Substitution energy and gap between filled and empty levels across point defects in crystals that contain nitrogen

For 8 point defects in crystals that contain nitrogen, the substitution energy and gap between filled and empty levels were calculated with PBEsol, using GPAW. The results are collected in the table that follows.

```
crystal,crystal structure,defect,substitution energy (eV),gap between filled and empty levels (eV)
Mg2SiSnN4,I-4,"Ge-doped, cell of 32 atoms",-0.86,2.32
Ge3N4,Fd-3m,"Zr-doped, cell of 28 atoms",-1.80,1.33
ScIn3N4,P-43m,"As-doped, cell of 32 atoms",1.25,0.53
Ca3SbN,Pm-3m,"As-doped, cell of 35 atoms",0.13,0.40
In3TlN4,P3m1,"Cd-doped, cell of 32 atoms",2.10,0.00
Si5GeN8,I-4,"Al-doped, cell of 28 atoms",1.17,0.00
InAlN2,R3m,"S-doped, cell of 28 atoms",1.60,0.00
ZnGeN2,R3m,"Si-doped, −0.8% biaxial strain in the (0001) plane, cell of 28 atoms",4.24,0.00
```

Crystals with a higher substitution energy tend, on the whole, to have a smaller gap between filled and empty levels. The trend fails for Ge-doped Mg2SiSnN4 against Zr-doped Ge3N4: Ge-doped Mg2SiSnN4 leads in substitution energy (-0.86 eV against -1.80 eV), but its gap between filled and empty levels is larger (2.32 eV against 1.33 eV). All defects are taken to be neutral. Their energies are given for atoms exchanged with the pure elements.